## Table of density and volume per atom for crystals of space group C2/m

The table lists the density and volume per atom of 19 crystals of space group C2/m, calculated with PBEsol in VASP.

| crystal | density (g/cm³) | volume per atom (Å³) |
|---|---|---|
| Pb2TeS | 8.095 | 29.44 |
| NbSn2Te6 | 6.910 | 29.26 |
| Na6LiAgS4 | 2.315 | 22.78 |
| VPt2Te2Se4 | 8.536 | 21.88 |
| Li4Mg | 0.860 | 20.12 |
| In2Au3 | 14.059 | 19.38 |
| ZrTi2MoS8 | 3.941 | 18.94 |
| NaScMn4As4 | 6.276 | 15.54 |
| ZrSnO4 | 5.225 | 14.51 |
| GaInSiO4 | 4.566 | 14.37 |
| ZrNbO4 | 5.201 | 13.20 |
| MnIr | 15.767 | 13.01 |
| YGaInN3 | 7.093 | 12.31 |
| AlInCu2O4 | 5.855 | 11.80 |
| Hf2TaW2C5 | 14.465 | 11.09 |
| Zr4Ti3N7 | 6.673 | 10.78 |
| ScGaN2 | 5.699 | 10.39 |
| HfV3O8 | 6.153 | 10.33 |
| MgZn6O7 | 6.462 | 9.70 |

MnIr has the highest density in the table (15.767 g/cm³), Li4Mg the lowest density (0.860 g/cm³). Knowing the density says little here about the volume per atom. Mean atomic mass in u, divided by volume per atom in Å³ and multiplied by 1.6605, gives the density in g/cm³.